For 12 crystals of two elements, the mean nearest-neighbour distance and basal-plane product of resistivity and mean free path were computed with PBEsol. The program used was Quantum ESPRESSO. The table summarises the results.

```
crystal           mean nearest-neighbour distance (Å)  basal-plane product of resistivity and mean free path (×10⁻¹⁶ Ω m²)
AuPt (P4/nmm)                                   2.782                                                                7.046
Ti2Ag (I4/mmm)                                  2.808                                                               14.681
NaBi (P4/mmm)                                   3.364                                                                9.544
LiTi2 (I4/mmm)                                  2.731                                                               14.576
NbW2 (CdI2 type)                                2.754                                                                7.852
HfBe5 (P6/mmm)                                  2.224                                                               17.232
CuRh (R-3m)                                     2.589                                                                4.767
ZnPt (WC type)                                  2.624                                                                7.505
ZrCu (P4/nmm)                                   2.681                                                                9.565
AlRu (NiAs type)                                2.549                                                               11.558
AlPb (P4/mmm)                                   3.188                                                                6.490
NbB2 (P6/mmm)                                   2.000                                                                6.139
```

Of the crystals in the table, HfBe5 has the largest basal-plane product of resistivity and mean free path, 17.232 ×10⁻¹⁶ Ω m², and CuRh has the smallest, 4.767 ×10⁻¹⁶ Ω m². The mean nearest-neighbour distance does not follow the basal-plane product of resistivity and mean free path in any clear way here. The crystals NaBi and ZrCu agree closely in basal-plane product of resistivity and mean free path (9.544 ×10⁻¹⁶ Ω m² against 9.565 ×10⁻¹⁶ Ω m²) but differ markedly in mean nearest-neighbour distance (3.364 Å against 2.681 Å).